Lattice parameter b and shear modulus of crystals of space group P2/m that contain nitrogen

This table holds calculated values of lattice parameter b and shear modulus for 9 crystals of space group P2/m that contain nitrogen. The calculations used PET-MAD-S 1.6 and were run in UPET.

| crystal | b (Å) | shear modulus (GPa) |
|---|---|---|
| YInB2N4 | 3.522 | 35.20 |
| ZrTi2N3 | 3.096 | 145.83 |
| La4H3N3 | 3.993 | 32.10 |
| Sc5GaN6 | 3.144 | 145.84 |
| Y6ScAlN8 | 3.364 | 103.35 |
| Ti6CN5 | 3.010 | 159.59 |
| ZrHfTiN3 | 3.162 | 138.51 |
| YSc8GaN10 | 3.182 | 144.28 |
| Ta6CN5 | 3.110 | 90.84 |

- Of all entries, La4H3N3 has the largest lattice parameter b, 3.993 Å, and Ti6CN5 the smallest, 3.010 Å.
- The shear modulus and the lattice parameter b tend to move in opposite directions. Where the shear modulus is higher, the lattice parameter b is mostly smaller.
- An exception appears between YSc8GaN10 (shear modulus 144.28 GPa, lattice parameter b 3.182 Å) and Ta6CN5 (shear modulus 90.84 GPa, lattice parameter b 3.110 Å). The shear modulus is higher for YSc8GaN10, but its lattice parameter b is larger.
- Among the 3 crystals that contain titanium, the lattice parameter b averages 3.089 Å. Outside this group the average is 3.386 Å.